For 7 sheets that contain phosphorus I calculated the mean nearest-neighbour distance, ionisation energy, effective hole mass and energy above the bulk with r2SCAN+D3(BJ), using VASP 6.6.1, and the following table sets out the results.

```json
[
  {"crystal": "SiP", "form": "2 layers", "mean nearest-neighbour distance (Å)": 2.26, "ionisation energy (eV)": 5.74, "hole mass (mₑ)": 2.07, "energy above the bulk (J/m²)": 0.309},
  {"crystal": "SbPO4", "form": "2 layers", "mean nearest-neighbour distance (Å)": 1.61, "ionisation energy (eV)": 6.69, "hole mass (mₑ)": 1.59, "energy above the bulk (J/m²)": 0.566},
  {"crystal": "GeP", "form": "single layer", "mean nearest-neighbour distance (Å)": 2.33, "ionisation energy (eV)": 5.91, "hole mass (mₑ)": 1.39, "energy above the bulk (J/m²)": 0.335},
  {"crystal": "SiP2", "form": "2 layers", "mean nearest-neighbour distance (Å)": 2.24, "ionisation energy (eV)": 5.75, "hole mass (mₑ)": 1.22, "energy above the bulk (J/m²)": 0.343},
  {"crystal": "AgBiP2Se6", "form": "2 layers", "mean nearest-neighbour distance (Å)": 2.32, "ionisation energy (eV)": 5.72, "hole mass (mₑ)": 1.14, "energy above the bulk (J/m²)": 0.305},
  {"crystal": "AgSbP2Se6", "form": "single layer", "mean nearest-neighbour distance (Å)": 2.33, "ionisation energy (eV)": 5.60, "hole mass (mₑ)": 1.00, "energy above the bulk (J/m²)": 0.277},
  {"crystal": "ZnPS3", "form": "single layer", "mean nearest-neighbour distance (Å)": 2.13, "ionisation energy (eV)": 6.32, "hole mass (mₑ)": 0.50, "energy above the bulk (J/m²)": 0.300}
]
```

Where the energy above the bulk is higher, the effective hole mass is mostly larger as well. I would point to SiP2 and SiP as a case that goes against this. Although SiP2 has the higher energy above the bulk (0.343 J/m², compared with 0.309 J/m²), its effective hole mass (1.22 mₑ) is smaller than that of SiP (2.07 mₑ). Of the crystals in the table, SbPO4 has the highest energy above the bulk (0.566 J/m²) and AgSbP2Se6 the lowest (0.277 J/m²). For AgBiP2Se6 and ZnPS3 the energy above the bulk is nearly the same, 0.305 J/m² and 0.300 J/m², whereas the effective hole mass is clearly different, 1.14 mₑ and 0.50 mₑ.